Computed maximum shift of a host atom and outward shift of the neighbours for iron vacancies

The table collects MACE-MPA-0 results from MACE for the maximum shift of a host atom and outward shift of the neighbours of 12 iron vacancies.

| crystal | crystal structure | defect | max. shift of a host atom (Å) | mean outward shift of neighbours (Å) |
|---|---|---|---|---|
| FeS2 | Pa-3 | Fe vacancy, cell of 23 atoms | 0.09 | 0.09 |
| LuVFeO4 | R3m | Fe vacancy, cell of 27 atoms | 0.23 | 0.21 |
| Fe2B | I4/mcm | Fe vacancy, cell of 23 atoms | 0.11 | -0.03 |
| FeSi | P2_13 | Fe vacancy, cell of 31 atoms | 0.15 | -0.04 |
| Fe3N | P6_322 | Fe vacancy, cell of 23 atoms | 0.08 | -0.01 |
| FeGe | P2_13 | Fe vacancy, cell of 31 atoms | 0.11 | -0.03 |
| Fe3CoB2 | Fmm2 | Fe vacancy (next to 4 B, 3 Co and 8 Fe), +1.6% biaxial strain in the (010) plane, cell of 23 atoms | 0.08 | -0.03 |
| ZrFe4P2 | P4_2/mnm | Fe vacancy, cell of 27 atoms | 0.19 | -0.04 |
| TiFeO3 | R3c | Fe vacancy, cell of 39 atoms | 0.17 | 0.14 |
| FeTe | NiAs type | Fe vacancy, cell of 31 atoms | 0.05 | 0.02 |
| AlFeCo2 | Heusler | Fe vacancy, cell of 31 atoms | 0.02 | 0.00 |
| FeB | Pnma | Fe vacancy, cell of 31 atoms | 0.08 | -0.04 |

We find no clear connection between the maximum shift of a host atom and the outward shift of the neighbours of these crystals.